The table below lists the substitution energy and distance to the site's neighbours of 13 silicon-doped crystals, all calculated with r2SCAN+D3(BJ) in the unnamed plane-wave code.

| crystal | crystal structure | defect | substitution energy (eV) | mean distance to neighbours (Å) |
|---|---|---|---|---|
| YN | rock salt | Si-doped, cell of 54 atoms | 6.57 | 2.6297 |
| ZnS | P6_3mc | Si-doped, cell of 48 atoms | 4.99 | 2.3950 |
| ZrZnN2 | P3m1 | Si-doped, cell of 36 atoms | 4.34 | 2.5036 |
| HfC | rock salt | Si-doped, cell of 54 atoms | 3.32 | 2.4661 |
| Bi2Te3 | R-3m | Si-doped, cell of 35 atoms | 3.04 | 2.9992 |
| TiPBr | P3m1 | Si-doped, cell of 27 atoms | 2.61 | 2.5280 |
| GaIn3Se3S | P3m1 | Si-doped, cell of 32 atoms | 1.93 | 2.4391 |
| TaNbP2 | Imm2 | Si-doped, cell of 36 atoms | 1.70 | 2.5561 |
| Y2CS | R-3m | Si-doped, cell of 28 atoms | 0.84 | 2.7267 |
| As2Te3 | R-3m | Si-doped, cell of 35 atoms | 0.31 | 2.8084 |
| Ti2GaC | P6_3/mmc | Si-doped, cell of 32 atoms | -0.21 | 2.9039 |
| GeS2 | P4_2/nmc | Si-doped, cell of 24 atoms | -0.97 | 2.1518 |
| AgNO2 | Imm2 | Si-doped, cell of 32 atoms | -2.93 | 1.5964 |

Of the crystals listed, Si-doped YN has the highest substitution energy, 6.57 eV, and Si-doped AgNO2 the lowest, -2.93 eV. If the crystals are sorted by distance to the site's neighbours, their substitution energy shows no clear pattern. All defects are taken to be neutral. Their energies are given for atoms exchanged with the pure elements.